### Density of states near the Fermi level, density and elastic constant C11 of crystals that contain lead

I ran PBE calculations in CP2K 2026.2 for 8 crystals that contain lead, and the table collects the resulting density of states near the Fermi level, density and elastic constant C11.

| crystal | DOS within 0.2 eV of the Fermi level (states/eV per atom) | density (g/cm³) | C11 (GPa) |
|---|---|---|---|
| LaNi2PbS6 (Fm-3m) | 0.7 | 5.7 | 111 |
| Sc3PbC (Pm-3m) | 0.5 | 6.2 | 208 |
| ZnPb (CsCl type) | 0.5 | 9.0 | 47 |
| SiSn2Pb7 (R3m) | 0.2 | 7.1 | 48 |
| SnPb3 (R3m) | 0.2 | 7.3 | 45 |
| SiSn2Pb (P3m1) | 0.2 | 5.8 | 66 |
| SiGePb2 (R3m) | 0.1 | 6.7 | 72 |
| YPbPS (P4/mmm) | 0.0 | 6.1 | 133 |

Of all the entries, Sc3PbC comes out with the highest elastic constant C11 (208 GPa) and SnPb3 with the lowest (45 GPa). On the whole, the elastic constant C11 goes down as the density goes up: where the density is higher, the elastic constant C11 is usually lower.

The trend does not hold everywhere. Sc3PbC has a higher density than LaNi2PbS6 (6.2 g/cm³ vs. 5.7 g/cm³), and still its elastic constant C11 (208 GPa) is higher than that of LaNi2PbS6 (111 GPa). If you take only the 3 crystals that contain tin, their mean elastic constant C11 is 53 GPa. For the others it is 114 GPa.